# Change in volume per atom, distance to the site's neighbours and maximum gap near the Fermi level of point defects in crystals that contain gallium

The table below lists the change in volume per atom, distance to the site's neighbours and maximum gap near the Fermi level of 10 point defects in crystals that contain gallium, all calculated with PBEsol in VASP.

```
crystal    crystal structure                                                               defect  change in volume (%)  mean distance to neighbours (Å)  max. gap near the Fermi level (eV)
AlGa2InP4              I-42m                                           Zn-doped, cell of 32 atoms                 −1.72                           2.3609                                1.44
AlGaIn2O6              P-6m2                                                             16.7% Mg                 −1.36                           2.1326                                2.12
GaIn3O6                   R3                                           Si-doped, cell of 40 atoms                 −0.44                           1.8501                                1.21
ScGaBi2O6                 R3                                           Ge-doped, cell of 40 atoms                 −0.34                           2.2519                                1.94
GaP                    I-4m2  Zn-doped, +2.4% biaxial strain in the (001) plane, cell of 32 atoms                 −0.32                           2.3575                                1.04
Al2Ga3As5                R3m                                           Si-doped, cell of 30 atoms                 −0.26                           2.3871                                0.55
Al5Ga3N8                P3m1                                                             8.33% Si                 −0.02                           1.7818                                2.81
AlGa4InP6               P3m1                                           Ti-doped, cell of 36 atoms                  0.64                           2.3964                                0.47
GaInP2                  P3m1                                           Hg-doped, cell of 36 atoms                  0.82                           2.5272                                0.62
AlGa3P4                  R3m                                           Cd-doped, cell of 32 atoms                  1.05                           2.4857                                1.26
```

Al5Ga3N8 with 8.33% Si has the largest maximum gap near the Fermi level in the table at 2.81 eV, and Ti-doped AlGa4InP6 the smallest at 0.47 eV. Crystals with a larger distance to the site's neighbours mostly have a smaller maximum gap near the Fermi level, though not in every case. Zn-doped AlGa2InP4 and Si-doped GaIn3O6 go against this. Zn-doped AlGa2InP4 has the larger distance to the site's neighbours of the two (2.3609 Å against 1.8501 Å), yet its maximum gap near the Fermi level is larger: 1.44 eV against 1.21 eV. The 5 crystals that contain phosphorus have a mean maximum gap near the Fermi level of 0.97 eV, the others one of 1.73 eV.